# Table of volume per atom and longitudinal speed of sound for crystals of four elements

For 16 crystals of four elements, the table shows the volume per atom and longitudinal speed of sound. These were obtained from SevenNet-l3i5 calculations in SevenNet. A calculated crystal is not necessarily one that can be made. These calculations do not decide this. Some of the crystals here are known only on paper.

```
crystal	structure	volume per atom (Å³)	longitudinal speed of sound (km/s)
Cd4Te2SeS	Amm2	31.958	3.27
ZnCu2GeTe4	Aem2	28.253	3.40
NiCuAg2Sn4	C2/m	21.301	3.26
Mg2Se3C2O3	C2	20.365	3.58
La2ScInO6	C2/m	14.077	5.94
Ti4Ni4SiGe3	Pm	13.826	5.91
TaNb2Co7Mo3	R3m	13.196	5.70
CoNiIrW	Pmmm	12.979	5.06
CaTaNb2O6	Amm2	12.867	5.40
Y2AlGaO6	P-6m2	12.452	7.28
AlInCu2O4	P2/m	12.136	6.22
HfZn4SnO8	P2/m	12.105	5.79
LuGa2InO6	P-3m1	12.060	6.05
Ca2NbAlO6	Fm-3m	11.689	8.42
MgIn2GeO6	R3	11.510	6.27
TiNb2CN2	P-6m2	11.161	7.50
```

Crystals with a higher longitudinal speed of sound mostly have a smaller volume per atom. There are exceptions. La2ScInO6 and CaTaNb2O6 go against this tendency. The longitudinal speed of sound of La2ScInO6 is higher, 5.94 km/s against 5.40 km/s. Yet its volume per atom is larger, 14.077 Å³ against 12.867 Å³. At the top of the range in longitudinal speed of sound stands Ca2NbAlO6, with 8.42 km/s. At the bottom stands NiCuAg2Sn4, with 3.26 km/s.